**Calculated effective hole mass and band gap of crystals that contain lithium**

The following table gives 8 crystals that contain lithium together with their effective hole mass and band gap, as obtained from r2SCAN calculations run in VASP. Keep in mind that a different method, PBEsol, was used to relax the crystal structures before these calculations were done. The mean atomic mass, by contrast, is not a result of the calculations. It can be found from the formula.

| crystal | hole mass (mₑ) | mean atomic mass (u) | band gap (eV) |
|---|---|---|---|
| Li5AgSO2 (P4/mmm) | 1.157 | 22.96 | 2.81 |
| Li4TaV2BiO12 (R3) | 1.757 | 35.58 | 1.67 |
| Li2HfWO6 (P4/m) | 1.784 | 47.22 | 2.48 |
| LiScO2 (P4_12_12) | 4.775 | 20.97 | 4.87 |
| LiZnPTeSe3 (P1) | 0.674 | 66.83 | 1.40 |
| Li4Si2PN3 (Amm2) | 0.899 | 15.69 | 0.87 |
| NaLiTa2Ge2O10 (C2) | 4.517 | 43.57 | 3.97 |
| LiCoO2 (R-3m) | 3.880 | 24.47 | 1.86 |

- The band gap is largest for LiScO2 (4.87 eV) and smallest for Li4Si2PN3 (0.87 eV).
- As a rule, though not without exceptions, the crystals whose band gap is larger also have a larger effective hole mass.
- Li5AgSO2 and LiCoO2 are an example that does not fit. Although the band gap of Li5AgSO2 is larger (2.81 eV, versus 1.86 eV for LiCoO2), its effective hole mass is smaller (1.157 mₑ, versus 3.880 mₑ).